The table below lists the density of states near the Fermi level and work function I have calculated so far for 9 films that contain ruthenium, using PBEsol in the unnamed plane-wave code.

| crystal | crystal structure | film | DOS within 0.2 eV of the Fermi level (states/eV per atom) | work function (eV) |
|---|---|---|---|---|
| IrRuSi2(110) | – | 15 Å, Ru at the surface | 0.463 | 4.899 |
| Ir2Ru3(111) | – | 11 Å, Ir at the surface | 1.114 | 5.409 |
| TaNb2VRu4(010) | – | 12 Å, V at the surface | 0.854 | 4.742 |
| Al2In7Ru3(100) | – | 10 Å, Al at the surface | 0.484 | 4.339 |
| Ta5RuW4(110) | P4/mmm | 6.8 Å | 1.004 | 4.859 |
| Al3CoRu2(100) | Cmmm | 4.1 Å | 1.458 | 4.710 |
| Sc3AuRu2(101) | P4/mmm | 12.3 Å | 0.535 | 3.443 |
| RuO3(11-20) | P6_322 | 7.1 Å | 0.560 | 6.586 |
| TaNb4Ru5(100) | C2/m | 6.6 Å | 0.905 | 4.226 |

I see no clear relation between work function and density of states near the Fermi level in this table. Of the crystals in the table, Al3CoRu2(100) has the highest density of states near the Fermi level (1.458 states/eV per atom) and IrRuSi2(110) the lowest density of states near the Fermi level (0.463 states/eV per atom).